A table of work function, density of states near the Fermi level and surface energy for films that contain nickel

Here we look at 14 films that contain nickel. For each one, the work function, density of states near the Fermi level and surface energy were calculated with PBE, using VASP.

| crystal | crystal structure | film | work function (eV) | DOS within 0.2 eV of the Fermi level (states/eV per atom) | surface energy (J/m²) |
|---|---|---|---|---|---|
| NiTe2(10-10) | CdI2 type | 13.3 Å | 4.7 | 0.54 | 0.430 |
| LiNiP(100) | P4/nmm | 5.6 Å | 4.2 | 0.43 | 0.877 |
| Al4Ni(10-11) | R-3m | 7.3 Å | 4.3 | 0.47 | 1.033 |
| LaZnNiSi(100) | Cmmm | 8.3 Å | 3.6 | 0.62 | 1.073 |
| HfNiSi2(100) | Pmn2_1 | 3.9 Å | 4.4 | 0.43 | 1.453 |
| HfNi4As2(001) | P4_2/mnm | 9.4 Å | 4.5 | 0.81 | 1.508 |
| NiCu3Pt2(10-10) | P-3m1 | 7.0 Å | 5.0 | 0.84 | 1.708 |
| Ni2Pd(101) | I4/mmm | 5.2 Å | 4.7 | 1.86 | 1.835 |
| Fe2CoNi(110) | P4/mmm | 4.1 Å | 4.7 | 0.76 | 1.891 |
| Al3Ni2(10-10) | P-3m1 | 3.5 Å | 4.4 | 0.70 | 2.109 |
| Fe2Ni(10-10) | P-3m1 | 10.5 Å | 4.2 | 1.08 | 2.152 |
| FeCo2Ni2(110) | I4/mmm | 7.0 Å | 4.6 | 1.24 | 2.302 |
| Fe3CoNi2(010) | C2/m | 5.4 Å | 4.7 | 1.12 | 2.342 |
| Fe4Ni(110) | I4/m | 13.5 Å | 4.0 | 1.06 | 2.578 |

Broadly speaking, where the surface energy is higher, the density of states near the Fermi level is higher as well. Not every pair follows this. The density of states near the Fermi level of Fe4Ni(110) (1.06 states/eV per atom) is lower than that of Ni2Pd(101) (1.86 states/eV per atom), even though Fe4Ni(110) has a higher surface energy, 2.578 J/m² against 1.835 J/m².